Calculations with RPBE in GPAW 26.7.0 were carried out for 12 films that contain oxygen, and the resulting band gap and electron affinity are tabulated below. The calculations were performed on structures previously relaxed with PBE.

\begin{tabular}{lrrrr}
\hline
crystal & crystal structure & film & band gap (eV) & electron affinity (eV) \\
\hline
ZrHfO4(010) & Pmmn & 3.6 Å & 3.8 & 2.32 \\
TeO3(100) & Pnma & 13.2 Å & 0.3 & 8.01 \\
LaLu2YO6(11-20) & – & 8 Å, Y at the surface & 2.5 & 1.74 \\
In2O3(0001) & R-3c & 7.4 Å & 1.6 & 4.93 \\
SnSiO4(010) & Cmmm & 6.5 Å & 1.6 & 5.74 \\
ZnSnO3(100) & C2/m & 12.6 Å & 0.7 & 5.30 \\
HfTiO4(001) & P2/c & 10.2 Å & 2.3 & 3.64 \\
GeSnO4(100) & Cmmm & 13.1 Å & 0.7 & 7.11 \\
SiO2(010) & Cc & 4.4 Å & 5.9 & 1.98 \\
ZrSiO4(001) & I4\_1/a & 10.6 Å & 3.8 & 3.47 \\
LaLuO3(11-20) & – & 8 Å, La at the surface & 2.6 & 1.33 \\
Li2CO3(001) & C2/c & 5.8 Å & 4.8 & 1.01 \\
\hline
\end{tabular}

On the whole, a larger band gap is accompanied by a smaller electron affinity, though some exceptions occur. Exceptions do occur. For ZrSiO4(001), a band gap of 3.8 eV is found together with an electron affinity of 3.47 eV, and for LaLu2YO6(11-20), a band gap of 2.5 eV together with an electron affinity of 1.74 eV. Thus ZrSiO4(001) has the larger band gap, but its electron affinity is larger. The band gap ranges from 0.3 eV for TeO3(100) to 5.9 eV for SiO2(010). The table may be divided into the 3 crystals that contain tin and the others. The mean band gap is 1.0 eV in the first group and 3.1 eV in the second.